Below are r2SCANh values of minimum direct gaps for 9 crystals that contain aluminium, obtained with VASP 6.6.1. The calculations use structures previously relaxed with PBEsol. The mean atomic mass is not a calculated result but follows from the formula.

| crystal | structure | mean atomic mass (u) | minimum direct gap (eV) |
|---|---|---|---|
| LiAlTe2 | R3m | 72.28 | 1.4 |
| Y3Al2InN6 | P31m | 43.30 | 2.4 |
| ScAlGaInO6 | Cm | 35.25 | 4.0 |
| AlGa2N3 | P6_3mc | 34.74 | 3.7 |
| Sc3Al2InN6 | P31m | 32.31 | 3.7 |
| LiAlS2 | R3m | 24.51 | 2.9 |
| AlN | zinc blende | 20.49 | 5.5 |
| AlN | rock salt | 20.49 | 7.2 |
| AlN | wurtzite | 20.49 | 5.5 |

A larger minimum direct gap tends to go with a lower mean atomic mass. Compared with LiAlS2, ScAlGaInO6 has a larger minimum direct gap, 4.0 eV against 2.9 eV, but a higher mean atomic mass, 35.25 u against 24.51 u.